Calculated net spin moment per atom and work function of films with (100) faces

Each row of the table below is one of 14 films with (100) faces. The columns give the net spin moment per atom and work function, which we calculated with PBE in VASP.

```
crystal           crystal structure                    film  net moment per atom (μB)  work function (eV)
MnAlGe(100)                  P4/nmm                   3.9 Å                     1.125                 4.4
EuAl4(100)                   I4/mmm                   4.3 Å                     1.501                 3.9
Ti3Nb3S2O10(100)                  –  10 Å, S at the surface                     0.105                 5.3
Mg3Zn2Cu3O8(100)                  –  8 Å, Cu at the surface                     0.028                 5.2
Ta3V2W5(100)                      –   8 Å, V at the surface                     0.341                 3.7
CsVAs2Te7(100)                   C2                  10.6 Å                     0.091                 4.4
CoPd(100)                      C2/m                  17.4 Å                     1.117                 4.9
ZrCoH3(100)                    Cmcm                   3.5 Å                     0.249                 3.6
CoCu2O3(100)                   Pmmn                   7.6 Å                     0.437                 5.2
LiFeF4(100)                    Cmmm                   9.7 Å                     0.779                 8.0
YFe2B2(100)                  I4/mmm                   7.2 Å                     0.548                 4.3
LuMnCoSi2(100)                I-4m2                   5.8 Å                     0.588                 4.2
AlFe6AsN2(100)                I-42m                  10.4 Å                     0.754                 4.1
CaCo2P2(100)                 I4/mmm                   3.9 Å                     0.000                 4.5
```

In this set of crystals, the work function told us little about the net spin moment per atom. We saw no clear pattern between them. The mean net spin moment per atom was 1.127 μB for the 3 crystals that contain aluminium and 0.389 μB for all the others.